Calculations with MACE-MPA-0 in MACE 0.3.16 supplied the minimum optical phonon frequency and longitudinal speed of sound shown for the 11 crystals of space group R3c in this table. Mean atomic masses are listed for reference. They follow from the formulas rather than from the calculations.

| crystal | mean atomic mass (u) | min. optical phonon at Γ (cm⁻¹) | longitudinal speed of sound (km/s) |
|---|---|---|---|
| Ag3AsO3 | 63.79 | 31.5 | 3.133 |
| AlBiSe3 | 94.58 | 39.6 | 3.193 |
| AlInSe3 | 75.74 | 54.2 | 4.082 |
| AlInS3 | 47.60 | 79.7 | 5.553 |
| HfCoO3 | 57.08 | 89.4 | 5.643 |
| CdSnO3 | 55.82 | 89.2 | 5.722 |
| ScInC3N6 | 25.44 | 70.7 | 6.183 |
| MnGeO3 | 35.11 | 138.2 | 6.723 |
| AlInO3 | 37.96 | 139.5 | 6.955 |
| ZrMnO3 | 38.83 | 115.2 | 6.955 |
| VGaO3 | 33.73 | 138.3 | 7.209 |

Sorting the table by minimum optical phonon frequency shows the longitudinal speed of sound changing in the same direction in most cases, if not in all. Compare HfCoO3 with ScInC3N6. The former has the higher minimum optical phonon frequency, 89.4 cm⁻¹ against 70.7 cm⁻¹, but its longitudinal speed of sound is lower, 5.643 km/s against 6.183 km/s. The highest longitudinal speed of sound in the set belongs to VGaO3 (7.209 km/s), and the lowest belongs to Ag3AsO3 (3.133 km/s).